### Computed formation energy and density across crystals of three elements

Listed are 12 crystals of three elements together with their formation energy and density. The numbers come from calculations with rev-vdW-DF2, run in VASP 6.6.1.

| crystal | formation energy (eV/atom) | density (g/cm³) |
|---|---|---|
| YAuO2 (P4mm) | -1.6564 | 9.38 |
| Hf2TiS6 (C2/m) | -1.6304 | 5.26 |
| Be2IBr3 (Cm) | -1.1480 | 3.76 |
| HfMoN2 (P-3m1) | -1.0501 | 11.56 |
| NbW3S8 (Imm2) | -1.0252 | 6.85 |
| Sc2Ge3Te6 (R3m) | -0.5848 | 5.69 |
| PdGeS3 (C2/m) | -0.4426 | 4.26 |
| Pt4Se5S3 (P3m1) | -0.4004 | 8.96 |
| ZnHgSe2 (P-4m2) | -0.3932 | 6.67 |
| BSbN2 (Amm2) | -0.3020 | 5.24 |
| InBN2 (C2/m) | -0.0835 | 5.70 |
| Tl2PbC2 (P-3m1) | 1.4849 | 10.98 |

The density spans a range from 3.76 g/cm³ for Be2IBr3 up to 11.56 g/cm³ for HfMoN2, which mark the lowest and highest values in the set. In this table the density and the formation energy show no clear relation to each other. A similar density does not guarantee a similar formation energy. Compare Hf2TiS6 (5.26 g/cm³, -1.6304 eV/atom) with BSbN2 (5.24 g/cm³, -0.3020 eV/atom).